Computed values for point defects in crystals that contain carbon: distance to the site's neighbours and change in volume per atom

Below, 9 point defects in crystals that contain carbon are compared by their distance to the site's neighbours and change in volume per atom, each calculated with PET-OMAD-S as implemented in UPET 0.3.1.

| crystal | crystal structure | defect | mean distance to neighbours (Å) | change in volume (%) |
|---|---|---|---|---|
| TaNbC | P3m1 | 25% V | 2.07 | -2.69 |
| Ti4Nb2C3N3 | Pm | 25% W | 2.16 | 0.86 |
| Zr2CN | R-3m | Ta-doped, cell of 28 atoms | 2.25 | -1.04 |
| TaMoCN | P-6m2 | 12.5% B | 2.26 | 0.69 |
| ZrTi2C3 | P-3m1 | B-doped, cell of 24 atoms | 2.28 | 0.98 |
| Ta2W3CN4 | P-6m2 | S-doped, cell of 40 atoms | 2.32 | 1.78 |
| Si5Ge4C | I-4m2 | 20% Ga | 2.45 | 1.15 |
| TaSiC2 | P3m1 | 25% As | 2.55 | 10.73 |
| Ta4AlC3 | P6_3/mmc | 25% Hg | 3.05 | 0.82 |

Broadly, crystals with a larger distance to the site's neighbours also tend to have a larger change in volume per atom. Ta4AlC3 with 25% Hg does not fit this tendency: its distance to the site's neighbours is larger than that of S-doped Ta2W3CN4 (3.05 Å against 2.32 Å), yet its change in volume per atom is smaller (0.82 % against 1.78 %). Of all entries, Ta4AlC3 with 25% Hg shows the largest distance to the site's neighbours, 3.05 Å, and TaNbC with 25% V the smallest, 2.07 Å.